### Films that contain oxygen: density of states near the Fermi level and work function

The table lists the density of states near the Fermi level and work function of 9 films that contain oxygen, calculated with revPBE in SIESTA 5.4.2. The crystal structures were relaxed beforehand with PBE, a different method from the one used for these values.

| crystal | crystal structure | film | DOS within 0.2 eV of the Fermi level (states/eV per atom) | work function (eV) |
|---|---|---|---|---|
| CoPtSeO(11-20) | R3m | 4.7 Å | 1.04 | 4.644 |
| BaAu2PbO4(010) | C2/m | 5.7 Å | 0.61 | 4.193 |
| TiRuO4(010) | Cmmm | 13.3 Å | 0.53 | 5.737 |
| TiNbO4(100) | I-4m2 | 3.9 Å | 0.45 | 3.609 |
| VO2(001) | C2/m | 12.3 Å | 0.44 | 4.508 |
| IrMoO5(010) | Amm2 | 5.9 Å | 0.40 | 5.310 |
| WO2(100) | rutile | 10.0 Å | 0.34 | 5.641 |
| HfVO4(010) | Cmmm | 10.0 Å | 0.34 | 4.845 |
| Ba2CaOsO6(110) | Fm-3m | 11.9 Å | 0.30 | 3.110 |

Among the crystals listed, the work function gives no clear indication of the density of states near the Fermi level.